Table of effective electron mass, band gap and formation energy for crystals that contain strontium

This table gives effective electron mass, band gap and formation energy for 7 crystals that contain strontium. They were computed in SIESTA at the PBEsol level. The mean atomic mass is not a calculated result but follows from the formula.

```
crystal,electron mass (mₑ),mean atomic mass (u),band gap (eV),formation energy (eV/atom)
SrCaZr2O6 (I-42m),0.90,41,3.7,-3.560
Sr2HfTiO6 (Pmm2),1.77,50,2.5,-3.441
Sr2VAlO6 (Fm-3m),1.18,35,1.3,-3.098
Sr2TaGaO6 (P4/mcc),1.21,52,3.2,-2.970
BaSrTiSnO6 (F-43m),0.46,49,2.9,-2.943
SrAl2SnO6 (R32),0.24,36,0.5,-2.610
SrZr2PbS6 (Pmm2),0.33,67,0.5,-1.552
```

A higher formation energy is, as a rule, accompanied by a smaller band gap. Sr2TaGaO6 and Sr2HfTiO6 go against this tendency. The formation energy of Sr2TaGaO6 is higher (-2.970 eV/atom against -3.441 eV/atom), yet its band gap is larger: 3.2 eV against 2.5 eV.